### Work function and maximum atomic spin moment of single layers

The table lists the work function and maximum atomic spin moment of 7 single layers. All values were calculated with r2SCAN+rVV10 in VASP. The structures used here come from an earlier relaxation with r2SCAN.

| crystal | work function (eV) | max. spin moment of an atom (μB) |
|---|---|---|
| MnBrO | 6.20 | 3.9 |
| HfVSe2S2 | 6.00 | 1.3 |
| HfVTeSeS2 | 5.62 | 1.5 |
| VWSe4 | 5.62 | 0.9 |
| HfVTe2S2 | 5.41 | 1.5 |
| VSe2 | 5.38 | 1.3 |
| FeH2O2 | 1.34 | 3.7 |

Of all the crystals, MnBrO has the largest maximum atomic spin moment. It is 3.9 μB. At the other end stands VWSe4, with 0.9 μB. Sort the crystals by maximum atomic spin moment. The work function then rises and falls without a clear trend. The mean maximum atomic spin moment is 1.2 μB for the 4 crystals that contain selenium. For the others it is 3.0 μB.